For 15 point defects in crystals that contain cobalt, the density of states near the Fermi level, defect formation energy and maximum atomic spin moment given below were calculated with PBEsol using VASP 6.6.1.

| crystal | crystal structure | defect | DOS within 0.4 eV of the Fermi level (states/eV per atom) | defect formation energy (eV) | max. spin moment of an atom (μB) |
|---|---|---|---|---|---|
| La2CoCuO6 | R-3 | La-on-Co antisite, cell of 40 atoms | 0.5 | -1.327 | 0.9 |
| CoRh | WC type | Rh vacancy, +2% biaxial strain in the (0001) plane, cell of 35 atoms | 1.3 | 2.623 | 1.9 |
| Zr6Al16Co7 | Fm-3m | Zr-on-Co antisite (site 1 of 2), cell of 29 atoms | 0.8 | 3.999 | 0.1 |
| CoS2 | Pa-3 | N interstitial, cell of 25 atoms | 0.7 | 3.537 | 0.0 |
| Fe3CoB4 | Amm2 | C interstitial, cell of 25 atoms | 0.6 | 3.002 | 0.8 |
| FeCo2Ge | Heusler | Co-on-Ge antisite, cell of 32 atoms | 0.8 | 0.618 | 2.7 |
| Li3FeCo2O6 | C2/m | O vacancy (next to 2 Co, 1 Fe and 3 Li), cell of 35 atoms | 0.3 | 3.006 | 3.8 |
| VAlFeCo | F-43m | Co-on-Fe antisite, cell of 32 atoms | 0.8 | 0.001 | 0.8 |
| NbCo3 | Cu3Au type | Nb vacancy, cell of 31 atoms | 1.1 | 3.462 | 1.0 |
| Al4CoNiPt2 | Amm2 | Co-on-Al antisite (site 1 of 2), +1.5% biaxial strain in the (001) plane, cell of 32 atoms | 0.6 | 1.714 | 1.4 |
| AlCo | C2/m | Co-on-Al antisite, cell of 36 atoms | 0.8 | 2.114 | 1.4 |
| FeCoPd | Imm2 | Pd-on-Co antisite, cell of 27 atoms | 1.0 | -0.214 | 2.8 |
| LiCo2 | P6_3/mmc | Li-on-Co antisite (site 1 of 2), cell of 36 atoms | 1.0 | 0.747 | 1.6 |
| Co2NiPt | Pmmm | H interstitial, cell of 33 atoms | 1.1 | 0.233 | 1.8 |
| Fe2Co3Cu3 | P4mm | Fe-on-Cu antisite (next to 2 Co, 6 Cu and 4 Fe), cell of 32 atoms | 0.9 | -0.095 | 2.6 |

Among the crystals listed, the Rh vacancy in CoRh has the highest density of states near the Fermi level, at 1.3 states/eV per atom, and the O vacancy in Li3FeCo2O6 the lowest density of states near the Fermi level, at 0.3 states/eV per atom. The table shows no clear relation between the density of states near the Fermi level and the maximum atomic spin moment.

All defects are treated as neutral. Their energies are given for exchange of atoms with the pure elements.